Density, formation energy, density of states near the Fermi level and volume per atom of crystals of space group P-62m

This page collects density, formation energy, density of states near the Fermi level and volume per atom for 10 crystals of space group P-62m. All values come from r2SCAN calculations in VASP.

| crystal | density (g/cm³) | formation energy (eV/atom) | DOS within 0.2 eV of the Fermi level (states/eV per atom) | volume per atom (Å³) |
|---|---|---|---|---|
| ZrO | 6.910 | -2.955 | 0.0 | 12.9 |
| Hf3Cu4As2 | 11.331 | -0.524 | 0.3 | 15.3 |
| HfIrSi | 14.135 | -1.149 | 0.4 | 15.6 |
| LuAgSi | 9.096 | -0.597 | 0.1 | 18.9 |
| ThZnIr | 13.236 | -0.818 | 0.6 | 20.5 |
| ThGaIr | 13.293 | -1.010 | 0.6 | 20.6 |
| LiHf5 | 11.645 | 0.202 | 1.1 | 21.4 |
| Hf5Cd | 12.739 | 0.043 | 0.7 | 21.8 |
| ThCoPb | 12.569 | -0.250 | 0.3 | 21.9 |
| CaCdPb | 7.161 | -0.510 | 0.2 | 27.8 |

In most cases, a higher density goes together with a higher density of states near the Fermi level. Compare HfIrSi with LiHf5: HfIrSi has the higher density, 14.135 g/cm³ against 11.645 g/cm³, while its density of states near the Fermi level of 0.4 states/eV per atom is lower than the 1.1 states/eV per atom of LiHf5.

Of all crystals in the table, LiHf5 has the highest density of states near the Fermi level (1.1 states/eV per atom) and ZrO the lowest (0.0 states/eV per atom). Averaging the density of states near the Fermi level gives 0.6 states/eV per atom over the 4 crystals that contain hafnium and 0.3 states/eV per atom over the others.